The table lists maximum shift of a host atom, density of states near the Fermi level and defect formation energy for 11 point defects in crystals that contain aluminium. We compute every value with PBEsol, running VASP.

```
crystal      crystal structure                                                               defect  max. shift of a host atom (Å)  DOS within 0.4 eV of the Fermi level (states/eV per atom)  defect formation energy (eV)
Mo2AlN                P6_3/mmc                                  Al-on-Mo antisite, cell of 32 atoms                          0.046                                                        0.6                         -0.53
TiAlCu6                   Pmm2                                  Al-on-Ti antisite, cell of 32 atoms                          0.049                                                        0.4                         -0.57
Al2Ni                   I4/mmm                                         Ni vacancy, cell of 26 atoms                          0.064                                                        0.3                          1.83
AlCoNi                    P3m1                                         Al vacancy, cell of 26 atoms                          0.071                                                        1.1                          1.37
Al2Pt             antifluorite                                    Pt interstitial, cell of 49 atoms                          0.092                                                        0.4                          1.07
Ti3Al8Mo                  Imm2                           Al vacancy (site 1 of 8), cell of 23 atoms                          0.097                                                        0.5                          1.97
TiAl4Mo                   Amm2  Ti vacancy, −1% biaxial strain in the (010) plane, cell of 35 atoms                          0.187                                                        0.6                          1.86
AlGaAsN                   P3m1                                   Ga-on-N antisite, cell of 36 atoms                          0.370                                                        0.2                          1.90
Al4Ga2As3N3               P3m1                           Ga vacancy (4-fold site), cell of 35 atoms                          0.428                                                        0.1                         -0.10
Al5Ni                     P2/m         Ni-on-Al antisite (next to 10 Al and 2 Ni), cell of 36 atoms                          0.530                                                        0.4                         -0.08
Al4CoCu                 P4/mmm                                  Co-on-Al antisite, cell of 24 atoms                          0.559                                                        0.5                          0.22
```

Maximum shift of a host atom goes up and down with no clear relation to defect formation energy in these crystals. If we scan the defect formation energy column, the Al vacancy in Ti3Al8Mo comes out on top and the Al-on-Ti antisite in TiAlCu6 ends up at the bottom.

We treat all defects as neutral, and we take their energies for atoms exchanged with the pure elements.